## Crystals of space group Imma: densities

The table lists the densities of 8 crystals of space group Imma, calculated with PBE in VASP 6.6.1. The mean atomic mass is not a result of the calculations. It follows directly from the chemical formula.

<table>
<tr><th>crystal</th><th>mean atomic mass (u)</th><th>density (g/cm³)</th></tr>
<tr><td>NbSnSe4</td><td>87.92</td><td>5.4</td></tr>
<tr><td>SnP2</td><td>60.22</td><td>5.0</td></tr>
<tr><td>Mg2SnO4</td><td>33.05</td><td>4.6</td></tr>
<tr><td>Si2Ge</td><td>42.93</td><td>3.3</td></tr>
<tr><td>SiC2</td><td>17.37</td><td>2.7</td></tr>
<tr><td>N</td><td>14.01</td><td>2.5</td></tr>
<tr><td>B</td><td>10.81</td><td>2.0</td></tr>
<tr><td>K</td><td>39.10</td><td>0.8</td></tr>
</table>

- NbSnSe4 has the highest density (5.4 g/cm³) and K the lowest (0.8 g/cm³).
- The density and the mean atomic mass tend to increase together: crystals with a higher density mostly have a higher mean atomic mass.
- SiC2 has a higher density than K (2.7 g/cm³ against 0.8 g/cm³), but its mean atomic mass is lower (17.37 u against 39.10 u).
- The lower density of K compared with SiC2 follows from the room its atoms occupy, 78.46 Å³ per atom against 10.58 Å³. This outweighs their higher mean mass.